Calculations with PET-OMat-S in UPET 0.3.1 supply the substitution energy, change in volume per atom and distance to the site's neighbours of 10 gallium-doped crystals, and these values make up the table below.

<table>
<tr><th>crystal</th><th>crystal structure</th><th>defect</th><th>substitution energy (eV)</th><th>change in volume (%)</th><th>mean distance to neighbours (Å)</th></tr>
<tr><td>ZrSiO4</td><td>I4_1/amd</td><td>Ga-doped, cell of 36 atoms</td><td>5.3</td><td>2.096</td><td>1.82</td></tr>
<tr><td>NiCu2SnSe4</td><td>I-4</td><td>Ga-doped, cell of 32 atoms</td><td>-0.4</td><td>-1.599</td><td>2.48</td></tr>
<tr><td>SiGe</td><td>P-3m1</td><td>Ga-doped, cell of 36 atoms</td><td>0.1</td><td>0.570</td><td>2.44</td></tr>
<tr><td>Rb2TiCl6</td><td>Fm-3m</td><td>Ga-doped, cell of 36 atoms</td><td>3.8</td><td>0.466</td><td>2.40</td></tr>
<tr><td>SrPt2</td><td>cubic Laves</td><td>Ga-doped, cell of 24 atoms</td><td>0.1</td><td>0.221</td><td>2.70</td></tr>
<tr><td>Ni3S4</td><td>Fd-3m</td><td>Ga-doped, cell of 28 atoms</td><td>0.0</td><td>2.067</td><td>2.41</td></tr>
<tr><td>SrSiO3</td><td>cubic perovskite</td><td>Ga-doped, cell of 40 atoms</td><td>2.1</td><td>2.726</td><td>1.99</td></tr>
<tr><td>Cu2Sb</td><td>P4/nmm</td><td>Ga-doped, cell of 24 atoms</td><td>0.1</td><td>-1.882</td><td>2.69</td></tr>
<tr><td>Si7Sn3</td><td>R3m</td><td>Ga-doped, cell of 40 atoms</td><td>-0.2</td><td>-1.136</td><td>2.42</td></tr>
<tr><td>Cu2GeSe2S</td><td>Imm2</td><td>Ga-doped, cell of 30 atoms</td><td>-0.9</td><td>-0.420</td><td>2.42</td></tr>
</table>

A larger change in volume per atom is generally accompanied by a smaller distance to the site's neighbours in this table. Consider, as a counterexample, Ga-doped SrPt2 and Ga-doped NiCu2SnSe4. The change in volume per atom is 0.221 % for Ga-doped SrPt2 and -1.599 % for Ga-doped NiCu2SnSe4, whereas the distance to the site's neighbours is 2.70 Å and 2.48 Å, so the distance to the site's neighbours of Ga-doped SrPt2 is larger despite its larger change in volume per atom. The 4 crystals that contain silicon have a mean distance to the site's neighbours of 2.17 Å, the others one of 2.52 Å. All defects considered here are neutral. Their energies are given for atoms exchanged with the pure elements.